## Table of band gap and mean nearest-neighbour distance for crystals of space group R3m that contain oxygen

This table covers 16 crystals of space group R3m that contain oxygen. Its columns hold the band gap and mean nearest-neighbour distance, which we obtain from PBEsol calculations in VASP.

```
crystal     band gap (eV)  mean nearest-neighbour distance (Å)
AlHO2               5.803                                 1.36
LiGaO2              0.835                                 1.84
LiMg2Co3O8          0.000                                 1.89
ZnFeCo4O8           0.000                                 1.91
Mg3AlGaO6           3.002                                 1.94
LaZnFeO4            0.000                                 1.95
TiGe2SnO6           1.488                                 1.96
ScGaCuO4            0.000                                 1.96
ZnAlInO4            1.778                                 1.97
CaAlInO4            2.167                                 2.00
TiNbPb2O6           0.000                                 2.12
Li2Mg2CO            0.000                                 2.15
CaZrO2F2            4.128                                 2.16
KTaO3               2.084                                 2.16
HfTiCO              0.000                                 2.18
YAgSO               0.815                                 2.38
```

The band gap does not follow the mean nearest-neighbour distance in any clear way across these crystals. On average, the band gap is 3.188 eV for the 4 crystals that contain aluminium and 0.779 eV for the others. With a mean nearest-neighbour distance of 1.94 Å for Mg3AlGaO6 and 1.95 Å for LaZnFeO4, the two are close. Their band gap is not: 3.002 eV and 0.000 eV.